Ran 10 crystals that contain tin in SevenNet 0.13.0 with SevenNet-l3i5. The table lists the resulting mean nearest-neighbour distance, elastic constant C12, density and Poisson's ratio.

```
crystal             mean nearest-neighbour distance (Å)  C12 (GPa)  density (g/cm³)  Poisson's ratio
CoCu3Sn4 (P-3m1)                                  2.585      94.44              8.1             0.41
Pt3Sn (Cu3Au type)                                2.874     168.41             17.4             0.40
Th5Sn3 (P6_3/mcm)                                 3.226      62.83             10.1             0.38
Al2SnC2 (P-3m1)                                   2.177      74.81              4.8             0.37
CdSnN2 (P3m1)                                     2.120      88.83              6.5             0.36
Si3Ge3Sn2 (P3m1)                                  2.492      42.19              4.5             0.31
Cd2GeSnO6 (R3)                                    2.013     138.71              7.2             0.30
Si11Sn (P3m1)                                     2.393      53.58              2.7             0.28
SnPbSO2 (P4/mmm)                                  2.335      83.96              7.4             0.28
SnS2O6 (Pa-3)                                     1.613      34.46              3.3             0.27
```

- For elastic constant C12, Pt3Sn is at the top with 168.41 GPa and SnS2O6 at the bottom with 34.46 GPa.
- Sorting by elastic constant C12 roughly sorts by density too. A higher elastic constant C12 mostly goes with a higher density.
- One case that does not fit: CdSnN2 against Th5Sn3. The elastic constant C12 of CdSnN2 is higher (88.83 GPa against 62.83 GPa). Its density is lower (6.5 g/cm³ against 10.1 g/cm³).